The table gives electron affinity and minimum direct gap for 8 films with (110) faces that contain oxygen, calculated with HISS in the unnamed code. The structures used here had been relaxed with HSE06.

| crystal | crystal structure | film | electron affinity (eV) | minimum direct gap (eV) |
|---|---|---|---|---|
| Ba3ZnN2O(110) | P4/mmm | 5.7 Å | 1.160 | 1.7 |
| Ti3Pb2O8(110) | C2/m | 16.0 Å | 2.362 | 4.2 |
| Sr2SnO4(110) | Cmce | 7.8 Å | 1.744 | 4.8 |
| ZnMoO4(110) | P2/c | 7.2 Å | 5.003 | 4.9 |
| Mg2V2O7(110) | C2/m | 15.1 Å | 4.134 | 5.2 |
| TiO2(110) | Pbcn | 7.0 Å | 3.950 | 5.4 |
| ZrO2(110) | P2_1/c | 10.9 Å | 1.402 | 6.0 |
| HfO2(110) | Pca2_1 | 3.6 Å | 1.631 | 6.5 |

At the ends of the minimum direct gap range stand Ba3ZnN2O(110), with 1.7 eV, and HfO2(110), with 6.5 eV. The table shows no clear tendency connecting minimum direct gap with electron affinity.